## Volume per atom and shear modulus for a set of crystals of space group Imm2

We calculated the volume per atom and shear modulus of 10 crystals of space group Imm2 with PBEsol. The calculations used VASP 6.6.1. The table gives the results. Mean atomic masses are taken from the formula alone.

| crystal | mean atomic mass (u) | volume per atom (Å³) | shear modulus (GPa) |
|---|---|---|---|
| Al4InAs2P3 | 46.55 | 22.3 | 40 |
| Al3SbAs2 | 58.76 | 24.9 | 35 |
| Al2InSb2As | 81.20 | 28.8 | 28 |
| GaIn2AsN2 | 67.05 | 17.4 | 47 |
| Ga3SbAs2 | 80.13 | 24.5 | 38 |
| In2S3 | 65.16 | 25.6 | 13 |
| Cd5TeSe2S2 | 91.17 | 27.8 | 16 |
| CsTlP2S6 | 59.16 | 26.8 | 6 |
| B3SbAs2 | 50.67 | 15.0 | 110 |
| Al3Sb2P | 59.24 | 26.0 | 33 |

In most cases, a larger volume per atom goes with a lower shear modulus. An exception is Al2InSb2As. Its volume per atom of 28.8 Å³ is larger than the 25.6 Å³ of In2S3. Its shear modulus of 28 GPa is higher than the 13 GPa of In2S3. B3SbAs2 has the highest shear modulus, 110 GPa. CsTlP2S6 has the lowest shear modulus, 6 GPa. For the 3 crystals that contain sulfur, the shear modulus averages 12 GPa. The remaining crystals average 47 GPa.